# Estimated Vickers hardness and density computed for crystals that contain gallium

Table 1 gives calculated values of estimated Vickers hardness and density for 13 crystals that contain gallium. The calculations used GFN1-xTB and were run in tblite 0.8.0. The mean atomic mass is included for reference. It is obtained from the formula rather than computed.

| crystal | structure | estimated Vickers hardness (GPa) | density (g/cm³) | mean atomic mass (u) |
|---|---|---|---|---|
| Al3GaAs2P2 | Pm | 5.1 | 3.45 | 45 |
| AlGaAsP | Pm | 5.1 | 3.79 | 51 |
| Al3Ga2InAs3P3 | P1 | 4.1 | 3.99 | 54 |
| AlGaIn2P4 | P-4m2 | 4.6 | 3.92 | 56 |
| AlGa5As4P2 | P1 | 4.5 | 4.41 | 61 |
| GaAlAs2 | I-42d | 4.4 | 4.49 | 62 |
| Al4GaInAs6 | C222 | 3.5 | 4.54 | 62 |
| AlGa4As4N | I-4m2 | 4.5 | 4.92 | 62 |
| Al2Ga6As7P | Cm | 4.4 | 4.60 | 64 |
| Ga6In2SbAsP6 | P1 | 4.8 | 4.49 | 64 |
| AlGa2As3 | I-4m2 | 4.3 | 4.66 | 65 |
| Al2Ga3InAs6 | C222 | 3.6 | 4.92 | 69 |
| Ga3InAs4 | P-4m2 | 3.5 | 5.32 | 78 |

Crystals that contain phosphorus number 7 in this table. Their mean estimated Vickers hardness is 4.7 GPa, compared with 4.0 GPa for the others. The data show a tendency for the estimated Vickers hardness and the density to move in opposite directions. A crystal with a higher estimated Vickers hardness mostly has a lower density. A counterexample is found in AlGa4As4N and Al3Ga2InAs3P3. With 4.5 GPa against 4.1 GPa, AlGa4As4N has the higher estimated Vickers hardness. With 4.92 g/cm³ against 3.99 g/cm³, its density is still higher than that of Al3Ga2InAs3P3. The calculations do not establish that all of these crystals can be made. Several exist only as theoretical structures.